I calculated the surface energy, mean nearest-neighbour distance, density of states near the Fermi level and work function of 17 films with (100) faces with PBEsol, running VASP, and set out the values in the table below.

```
crystal,crystal structure,film,surface energy (J/m²),mean nearest-neighbour distance (Å),DOS within 0.2 eV of the Fermi level (states/eV per atom),work function (eV)
PtBi2(100),I4/mmm,8.5 Å,0.693,2.84,0.487,4.45
Au3Pd(100),I4/mmm,8.1 Å,1.399,2.80,0.356,5.30
TaW(100),Cmmm,6.4 Å,3.893,2.64,1.554,4.13
Ir6Ru(100),C2/m,12.7 Å,3.603,2.63,1.154,5.21
TiW3(100),C2/m,4.5 Å,3.245,2.58,1.420,4.71
Zr2InCo2(100),P4/mbm,10.6 Å,1.937,2.58,0.787,3.63
Sc2Ni2Sn(100),P4/mbm,7.0 Å,1.638,2.54,0.715,3.51
ZnAlPd4(100),Pmn2_1,8.1 Å,1.746,2.52,0.386,4.74
CoNi2(100),C2/m,12.0 Å,2.497,2.42,1.366,5.20
VNi3(100),I4/mmm,5.2 Å,3.060,2.41,1.438,4.74
VNi2(100),Immm,6.2 Å,2.957,2.39,1.174,4.49
Ti2Ni2SiGe(100),Pmn2_1,3.7 Å,2.258,2.36,0.915,4.47
MgCuSe2(100),Pmn2_1,4.0 Å,0.365,2.34,0.640,5.54
Ni2Si(100),Pnma,7.4 Å,2.136,2.29,0.638,4.76
HfTiN(100),Cmmm,13.9 Å,2.304,2.11,0.602,3.62
RuO2(100),P4_2/mnm,11.2 Å,1.668,1.92,0.588,5.69
FeCoB2(100),Pmn2_1,6.0 Å,3.441,1.92,0.646,5.15
```

The highest density of states near the Fermi level in the table belongs to TaW(100) and the lowest to Au3Pd(100). On the whole, crystals with a higher density of states near the Fermi level also have a higher surface energy, although the rule is not without exceptions.

A counterexample: MgCuSe2(100) (density of states near the Fermi level 0.640 states/eV per atom, surface energy 0.365 J/m²) and ZnAlPd4(100) (density of states near the Fermi level 0.386 states/eV per atom, surface energy 1.746 J/m²). The density of states near the Fermi level of MgCuSe2(100) is higher, yet its surface energy is lower. Similar densities of states near the Fermi level do not imply similar surface energies, as MgCuSe2(100) and Ni2Si(100) show: 0.640 states/eV per atom and 0.638 states/eV per atom in density of states near the Fermi level, but 0.365 J/m² and 2.136 J/m² in surface energy.